**Mean nearest-neighbour distance, surface energy and minimum direct gap in a set of films with (100) faces**

We calculated the mean nearest-neighbour distance, surface energy and minimum direct gap of 8 films with (100) faces with PBE, using the unnamed code, and the results are collected in the table.

| crystal | crystal structure | film | mean nearest-neighbour distance (Å) | surface energy (J/m²) | minimum direct gap (eV) |
|---|---|---|---|---|---|
| GaIn4Sb5(100) | I-4m2 | 9.3 Å | 2.81 | 0.36 | 0.51 |
| B2Te5(100) | I4/m | 16.0 Å | 2.36 | 0.17 | 0.76 |
| GaCuS2(100) | Pmn2_1 | 5.7 Å | 2.24 | 0.31 | 0.99 |
| ZnHg2TeS2(100) | Imm2 | 4.3 Å | 2.41 | 0.11 | 1.61 |
| Rb2SnO2(100) | P2_12_12_1 | 11.8 Å | 2.38 | 0.09 | 1.94 |
| AlGaO3(100) | C2/m | 6.0 Å | 1.82 | 0.38 | 3.09 |
| SrTiO3(100) | I4/mcm | 5.6 Å | 1.97 | 0.78 | 3.10 |
| LiLaTiO4(100) | P4/nmm | 3.8 Å | 1.99 | 0.62 | 3.50 |

The minimum direct gap spans from 0.51 eV for GaIn4Sb5(100) up to 3.50 eV for LiLaTiO4(100). As a rule, though not a strict one, the crystals with a larger mean nearest-neighbour distance are those with a smaller minimum direct gap.

The tendency does not always hold. For ZnHg2TeS2(100) the mean nearest-neighbour distance is 2.41 Å, for B2Te5(100) it is 2.36 Å. The minimum direct gap of ZnHg2TeS2(100) is 1.61 eV, which is larger than the 0.76 eV of B2Te5(100). Another case runs against the tendency. Rb2SnO2(100) has a larger mean nearest-neighbour distance than GaCuS2(100), 2.38 Å compared with 2.24 Å, but its minimum direct gap of 1.94 eV is larger than the 0.99 eV found for GaCuS2(100). If we separate out the 4 crystals that contain oxygen, their mean minimum direct gap is 2.91 eV, against 0.97 eV for the rest.